This table gives calculated ionisation energy, electron affinity and band gap for 8 films that contain gallium. The calculations used PBE and were run in SIESTA 5.4.2. The crystal structures were relaxed beforehand with PBEsol.

```
crystal           crystal structure    film  ionisation energy (eV)  electron affinity (eV)  band gap (eV)
GaInS2(100)                  Pmn2_1   5.7 Å                     5.5                    4.76          0.724
AlGaO3(001)                    C2/m  11.1 Å                     6.6                    4.74          1.893
Ga2SbP(11-20)                  P3m1   6.1 Å                     4.9                    4.50          0.364
Al2GaAsP2(11-20)               P3m1   7.8 Å                     5.3                    4.10          1.217
Ga2O3(0001)                    R-3c   6.7 Å                     7.1                    3.95          3.179
GaAlSb2(11-20)                  R3m   8.7 Å                     4.5                    3.86          0.683
Ga3InAs4(010)                    Cm   8.2 Å                     5.1                    3.59          1.494
Ga3SbAsP(11-20)                P3m1   4.1 Å                     5.1                    3.52          1.549
```

Of the crystals listed, Ga2O3(0001) has the highest ionisation energy, at 7.1 eV, and GaAlSb2(11-20) has the lowest, at 4.5 eV. Across the table, the ionisation energy is usually higher where the band gap is larger. Against this tendency, the ionisation energy of Ga3SbAsP(11-20) is lower than that of GaInS2(100), 5.1 eV as opposed to 5.5 eV, even though Ga3SbAsP(11-20) has the larger band gap of the two (1.549 eV as opposed to 0.724 eV).